Results for crystals of space group I-42m that contain phosphorus: band gap, lattice parameter a and density

This table contains calculated values of band gap, lattice parameter a and density for 7 crystals of space group I-42m that contain phosphorus. The calculations used LDA and were carried out in VASP. Unlike the other quantities, the mean atomic mass requires no calculation of the crystal. It is fixed by the formula. Volumes obtained with LDA are usually slightly smaller than measured ones. The densities are correspondingly slightly too high.

| crystal | mean atomic mass (u) | band gap (eV) | a (Å) | density (g/cm³) |
|---|---|---|---|---|
| Al2Ga2PN3 | 33.30 | 0.682 | 4.679 | 4.38 |
| Al4Ga4P3N5 | 34.36 | 0.000 | 4.812 | 4.21 |
| NaAg2PS4 | 49.74 | 1.493 | 5.970 | 3.95 |
| Al2Ga2P3N | 37.54 | 0.772 | 5.168 | 3.65 |
| Li3PSe4 | 45.96 | 1.740 | 5.862 | 3.55 |
| NiSi3P4 | 33.36 | 0.267 | 5.141 | 3.25 |
| Li3PS4 | 22.50 | 2.715 | 5.464 | 2.04 |

The largest band gap in the table belongs to Li3PS4 (2.715 eV), the smallest to Al4Ga4P3N5 (0.000 eV). In general, where the band gap is larger, the lattice parameter a is larger too. Compare Li3PS4 (band gap 2.715 eV, lattice parameter a 5.464 Å) with NaAg2PS4 (band gap 1.493 eV, lattice parameter a 5.970 Å). Here the crystal with the larger band gap has the smaller lattice parameter a.